## Elastic constant C33, Poisson's ratio, minimum optical phonon frequency and elastic constant C44 across crystals that contain cadmium

Below are elastic constant C33, Poisson's ratio, minimum optical phonon frequency and elastic constant C44 of 9 crystals that contain cadmium, calculated with PET-MAD-S 1.6+D3(BJ) using UPET.

| crystal | structure | C33 (GPa) | Poisson's ratio | min. optical phonon at Γ (cm⁻¹) | C44 (GPa) |
|---|---|---|---|---|---|
| CdTe | wurtzite | 67.2 | 0.355 | 28 | 10.5 |
| Cd6SeS5 | P3m1 | 90.4 | 0.392 | 22 | 11.8 |
| CdAg2SnTe4 | I-42m | 50.8 | 0.394 | 26 | 15.3 |
| Zn2CdHgSe4 | R3m | 103.9 | 0.341 | 22 | 16.8 |
| ZnCd4Te4Se | I-4m2 | 56.6 | 0.344 | 29 | 20.7 |
| Zn3CdSeS3 | P3m1 | 134.1 | 0.331 | 37 | 21.1 |
| CdAg2SiTe4 | I-42m | 60.4 | 0.365 | 31 | 21.2 |
| GaCd2CuS4 | I-42m | 94.5 | 0.360 | 59 | 30.1 |
| Be3CdSeS3 | P3m1 | 194.9 | 0.276 | 50 | 32.7 |

The Poisson's ratio and the elastic constant C33 tend to move in opposite directions: higher Poisson's ratio, lower elastic constant C33. An exception: Cd6SeS5 has a higher Poisson's ratio than ZnCd4Te4Se (0.392, 0.344), and still its elastic constant C33 is higher (90.4 GPa, 56.6 GPa). CdAg2SnTe4 has the highest Poisson's ratio (0.394), Be3CdSeS3 the lowest (0.276). Not all of these crystals are known to be makeable, and some exist only as calculations. These results don't settle that.